Below are the band gap and electron affinity for 6 films with (111) faces. I computed every value with WC in GPAW 26.7.0. Before these runs, the structures were relaxed with PBEsol.

| crystal | crystal structure | film | band gap (eV) | electron affinity (eV) |
|---|---|---|---|---|
| Ge4H(111) | – | 13 Å, H-capped, H at the surface | 0.35 | 3.9 |
| Si(111) | diamond | 9.4 Å, H-capped | 1.11 | 3.6 |
| Ge4Cl(111) | – | 13 Å, H-capped, Cl at the surface | 0.21 | 5.3 |
| Ge4F(111) | – | 13 Å, H-capped, F at the surface | 0.19 | 6.7 |
| Ge4Br(111) | – | 13 Å, H-capped, Br at the surface | 0.17 | 4.9 |
| Ge(111) | diamond | 9.8 Å, H-capped | 0.44 | 4.0 |

- The electron affinity and the band gap tend to move in opposite directions in this table, although a few rows break the pattern.
- Compare Ge4Cl(111) and Ge4Br(111). The electron affinity of Ge4Cl(111) is larger (5.3 eV against 4.9 eV), and still its band gap is larger (0.21 eV against 0.17 eV).
- The electron affinity runs from 3.6 eV for Si(111) up to 6.7 eV for Ge4F(111).